Results for films that contain tungsten: surface energy and mean nearest-neighbour distance

For this part of the work we calculated the surface energy and mean nearest-neighbour distance of 7 films that contain tungsten, using PET-OMAD-S as implemented in UPET, and the results are collected in the table below.

| crystal | crystal structure | film | surface energy (J/m²) | mean nearest-neighbour distance (Å) |
|---|---|---|---|---|
| W2Mo5(100) | C2/m | 4.7 Å | 3.509 | 2.47 |
| Ta2WMo2(010) | Fmmm | 6.8 Å | 2.938 | 2.71 |
| TaWMo2(110) | Heusler | 6.8 Å | 3.184 | 2.68 |
| HfWN2(11-20) | P-6m2 | 4.4 Å | 2.443 | 2.08 |
| TaWMo(010) | Fmm2 | 9.1 Å | 3.016 | 2.69 |
| VW(100) | Cmmm | 7.7 Å | 3.588 | 2.55 |
| W2Mo(001) | Fmmm | 13.4 Å | 3.461 | 2.67 |

Among these crystals, VW(100) has the highest surface energy, at 3.588 J/m², while HfWN2(11-20) has the lowest, at 2.443 J/m². We see no clear relation between the mean nearest-neighbour distance and the surface energy in this table.